We computed the work function and density of states near the Fermi level of 8 films with (100) faces with r2SCAN in GPAW. The values are listed below. Before these calculations, the structures were relaxed with a different method, PBEsol.

| crystal | crystal structure | film | work function (eV) | DOS within 0.2 eV of the Fermi level (states/eV per atom) |
|---|---|---|---|---|
| TaGa3(100) | I4/mmm | 9.5 Å | 4.530 | 0.391 |
| CoNiSi4(100) | P4/nmm | 7.5 Å | 5.068 | 0.383 |
| NbWSi2Ge2(100) | – | 12 Å, Ge at the surface | 4.324 | 0.498 |
| V3B4(100) | Immm | 5.9 Å | 4.620 | 0.467 |
| ZrCuSiAs(100) | P4/nmm | 3.6 Å | 4.768 | 0.589 |
| SrPtGe3(100) | I4mm | 4.5 Å | 4.092 | 0.603 |
| HfSi(100) | Pnma | 3.4 Å | 3.103 | 0.746 |
| TiCd(100) | P4/nmm | 7.2 Å | 3.692 | 1.186 |

Among the crystals in the table, TiCd(100) has the highest density of states near the Fermi level (1.186 states/eV per atom) and CoNiSi4(100) has the lowest density of states near the Fermi level (0.383 states/eV per atom). Looking down the table, one sees that the work function mostly runs opposite to the density of states near the Fermi level: crystals with a higher density of states near the Fermi level usually have a smaller work function. A comparison of ZrCuSiAs(100) with TaGa3(100) runs against this tendency: ZrCuSiAs(100) has a higher density of states near the Fermi level (0.589 states/eV per atom against 0.391 states/eV per atom), and yet its work function, 4.768 eV, is larger than the 4.530 eV of TaGa3(100).